# Density of states near the Fermi level and lattice parameter a across crystals of space group R3m that contain nitrogen

The values in this table are density of states near the Fermi level and lattice parameter a for 18 crystals of space group R3m that contain nitrogen, calculated in the unnamed plane-wave code at the PBEsol level.

<table>
<tr><th>crystal</th><th>DOS within 0.2 eV of the Fermi level (states/eV per atom)</th><th>a (Å)</th></tr>
<tr><td>Hf4TiC2N3</td><td>0.25</td><td>3.189</td></tr>
<tr><td>Ga4SbAs4N</td><td>0.03</td><td>4.003</td></tr>
<tr><td>ZrNbCN</td><td>0.33</td><td>3.185</td></tr>
<tr><td>HfNbCN</td><td>0.32</td><td>3.167</td></tr>
<tr><td>TiTaCN</td><td>0.33</td><td>3.064</td></tr>
<tr><td>In5As3N2</td><td>0.15</td><td>3.961</td></tr>
<tr><td>Hf2CN</td><td>0.32</td><td>3.490</td></tr>
<tr><td>In5P3N2</td><td>0.10</td><td>3.892</td></tr>
<tr><td>In4As2PN</td><td>0.09</td><td>4.067</td></tr>
<tr><td>WMoN</td><td>0.54</td><td>2.873</td></tr>
<tr><td>BSbN2</td><td>0.23</td><td>2.885</td></tr>
<tr><td>In2PN</td><td>0.13</td><td>3.818</td></tr>
<tr><td>ZrTi2NbN4</td><td>0.40</td><td>3.065</td></tr>
<tr><td>TiNbCN</td><td>0.33</td><td>3.061</td></tr>
<tr><td>Ti3CN</td><td>0.71</td><td>3.020</td></tr>
<tr><td>AlSbAsN</td><td>0.07</td><td>4.025</td></tr>
<tr><td>HfTi3CN3</td><td>0.34</td><td>3.051</td></tr>
<tr><td>AlInSbN</td><td>0.23</td><td>3.877</td></tr>
</table>

The density of states near the Fermi level is highest for Ti3CN, with 0.71 states/eV per atom, and lowest for Ga4SbAs4N, with 0.03 states/eV per atom. Crystals with a higher density of states near the Fermi level tend to have a smaller lattice parameter a, though this is a tendency rather than a strict rule. ZrNbCN and BSbN2 are a case where the trend breaks. Although ZrNbCN has the higher density of states near the Fermi level, at 0.33 states/eV per atom versus 0.23 states/eV per atom, its lattice parameter a is larger, at 3.185 Å versus 2.885 Å.